The volume per atom and density given here for 8 crystals of two elements are results of PBE calculations run in VASP. Unlike the other columns, the mean atomic mass is not calculated but taken from the formula. Volumes from PBE are usually slightly larger than measured volumes. Densities from PBE are correspondingly slightly too low.

\begin{tabular}{lrrrr}
\hline
crystal & structure & mean atomic mass (u) & volume per atom (Å³) & density (g/cm³) \\
\hline
Al2H & P4/mmm & 18.32 & 14.21 & 2.1 \\
Zn2H & I4\_1/amd & 43.92 & 12.28 & 5.9 \\
Sn3As & P6\_3/mmc & 107.76 & 25.67 & 7.0 \\
CdTe & Cm & 120.00 & 36.37 & 5.5 \\
NbI7 & Im-3m & 122.65 & 32.15 & 6.3 \\
RbW2 & P6/mmm & 151.05 & 31.93 & 7.9 \\
Ta4Rh & Pm-3m & 165.34 & 21.63 & 12.7 \\
HfTa & rock salt & 179.72 & 22.54 & 13.2 \\
\hline
\end{tabular}

- Of all entries, HfTa has the highest density (13.2 g/cm³) and Al2H the lowest density (2.1 g/cm³).
- Crystals with a higher density tend to have a higher mean atomic mass.
- An exception appears when Zn2H is compared with CdTe. With a density of 5.9 g/cm³ against 5.5 g/cm³, Zn2H has the higher density, while its mean atomic mass (43.92 u) is lower than that of CdTe (120.00 u).
- The lower density of CdTe does not come from lighter atoms, since its atoms are the heavier ones. It comes from the room they take up. The volume per atom is 36.37 Å³ for CdTe and 12.28 Å³ for Zn2H. Since density is mass over volume per atom, this settles the comparison.